Exercise: volume per atom, formation energy and density for a set of crystals of space group Pmm2

Consider the following 7 crystals of space group Pmm2. Their volume per atom, formation energy and density were calculated using UPET 0.3.1 at the PET-MAD-S 1.6 level, and the results are given in the table.

| crystal | volume per atom (Å³) | formation energy (eV/atom) | density (g/cm³) |
|---|---|---|---|
| ZrTi2TaSi4 | 15.89 | −0.455 | 6.28 |
| Ge5Sn3 | 27.49 | 0.032 | 5.43 |
| Ta3Nb3Sn2 | 18.62 | −0.154 | 11.80 |
| AlGaBiAs | 27.26 | −0.207 | 5.80 |
| TaVSnC | 17.35 | 0.780 | 8.68 |
| Al3GaSb4 | 27.97 | 0.055 | 4.73 |
| CuAg5Bi2 | 19.91 | 0.128 | 10.64 |

The density and the volume per atom broadly move in opposite directions: the crystals with a higher density are, for the most part, those with a smaller volume per atom. Compare Ta3Nb3Sn2 with ZrTi2TaSi4. The density of Ta3Nb3Sn2 is higher (11.80 g/cm³ against 6.28 g/cm³), while its volume per atom is larger (18.62 Å³ against 15.89 Å³).

Density is the mean atomic mass divided by the volume per atom. For Ta3Nb3Sn2 the mean atomic mass is 132.37 u, against 60.03 u for ZrTi2TaSi4, and this more than makes up for the larger volume per atom of Ta3Nb3Sn2, which is why it is the denser. At one end of the range of densities stands Ta3Nb3Sn2, with 11.80 g/cm³. At the other end is Al3GaSb4, with 4.73 g/cm³.